The table below lists the band gap, electron affinity and ionisation energy of 10 films with (11-20) faces, calculated with PBE in Quantum ESPRESSO.

```
crystal	crystal structure	film	band gap (eV)	electron affinity (eV)	ionisation energy (eV)
BaSrO2(11-20)	R-3m	9.6 Å	1.416	1.38	2.8
GaAlN2(11-20)	R3m	9.5 Å	1.947	3.72	5.7
AlBN2(11-20)	–	9 Å, N at the surface	2.479	2.57	5.0
CdZnS2(11-20)	P3m1	4.0 Å	2.623	3.64	6.3
Al3B3AsN5(11-20)	–	9 Å, As at the surface	1.506	3.64	5.1
AlGaAsN(11-20)	R3m	3.5 Å	2.157	3.27	5.4
MnCdSe2(11-20)	R3m	4.3 Å	0.717	4.15	4.9
Y2ScAlN4(11-20)	R-3m	6.6 Å	1.299	1.99	3.3
CdPbTe2(11-20)	R-3m	4.5 Å	1.055	3.87	4.9
Al2PN(11-20)	R3m	8.7 Å	0.783	4.24	5.0
```

As a rule, though not in every case, the ionisation energy is higher where the band gap is larger. For BaSrO2(11-20) and Al2PN(11-20) the pattern is reversed: BaSrO2(11-20) has the larger band gap (1.416 eV vs 0.783 eV) but the lower ionisation energy (2.8 eV vs 5.0 eV). At 6.3 eV, the ionisation energy of CdZnS2(11-20) is the highest in the set. At the other end, BaSrO2(11-20) has an ionisation energy of 2.8 eV.